Calculations with PBE in VASP 6.6.1 give the net spin moment per atom and work function for each of the 11 films with (10-10) faces that contain nickel in the table.

| crystal | crystal structure | film | net moment per atom (μB) | work function (eV) |
|---|---|---|---|---|
| Mn2Fe4Ni3(10-10) | – | 10 Å, Mn at the surface | 2.264 | 3.9 |
| Ni3Cu(10-10) | – | 9 Å, Cu at the surface | 0.420 | 4.9 |
| MnNiTe2(10-10) | P-3m1 | 10.5 Å | 0.857 | 4.7 |
| NiCu3Pt2(10-10) | P-3m1 | 4.7 Å | 0.078 | 5.2 |
| NiPd(10-10) | P-3m1 | 7.0 Å | 0.532 | 5.0 |
| Fe4Ni3Ru2(10-10) | – | 10 Å, Ru at the surface | 1.532 | 4.8 |
| Fe2Ni(10-10) | P-3m1 | 3.5 Å | 2.208 | 4.1 |
| Ni2Pd(10-10) | CdI2 type | 11.4 Å | 0.566 | 4.9 |
| NiPt(10-10) | R-3m | 3.9 Å | 0.585 | 5.2 |
| NiAu(10-10) | R-3m | 4.1 Å | 0.360 | 5.1 |
| Ni(10-10) | hcp | 12.9 Å | 0.648 | 4.9 |

Averaged over the 3 crystals that contain iron, the work function comes to 4.3 eV, compared with 5.0 eV for the rest. As a tendency, a larger net spin moment per atom goes with a smaller work function. A few crystals may depart from it. An exception can be seen in NiPt(10-10) and Ni3Cu(10-10). With a net spin moment per atom of 0.585 μB against 0.420 μB, NiPt(10-10) has the larger net spin moment per atom, and still its work function is larger: 5.2 eV against 4.9 eV for Ni3Cu(10-10).